Table of electron affinity, mean nearest-neighbour distance, ionisation energy and minimum direct gap for single layers

Listed below are the electron affinity, mean nearest-neighbour distance, ionisation energy and minimum direct gap of 9 single layers. All values were calculated with PBEsol in the unnamed plane-wave code.

| crystal | electron affinity (eV) | mean nearest-neighbour distance (Å) | ionisation energy (eV) | minimum direct gap (eV) |
|---|---|---|---|---|
| Ta2NiO5 | 5.47 | 1.91 | 6.15 | 0.7 |
| TaRhS4 | 5.46 | 2.37 | 5.81 | 0.4 |
| Zr3SeS5 | 5.30 | 2.56 | 6.09 | 1.0 |
| NbAgCl6 | 5.29 | 2.37 | 6.61 | 1.4 |
| ThTe3 | 4.97 | 2.98 | 5.54 | 0.7 |
| Ga2Sb4Te9 | 4.54 | 2.85 | 4.69 | 0.3 |
| InTe | 3.85 | 2.80 | 5.47 | 1.7 |
| Sn2SeS | 3.35 | 2.63 | 4.33 | 1.1 |
| AlN | 2.44 | 1.80 | 5.42 | 3.7 |

NbAgCl6 has the highest ionisation energy in the table (6.61 eV), and Sn2SeS has the lowest ionisation energy (4.33 eV). In general, the ionisation energy is higher for crystals whose electron affinity is larger. One exception is TaRhS4, whose electron affinity (5.46 eV) is larger than that of NbAgCl6 (5.29 eV) while its ionisation energy (5.81 eV) is lower than that of NbAgCl6 (6.61 eV).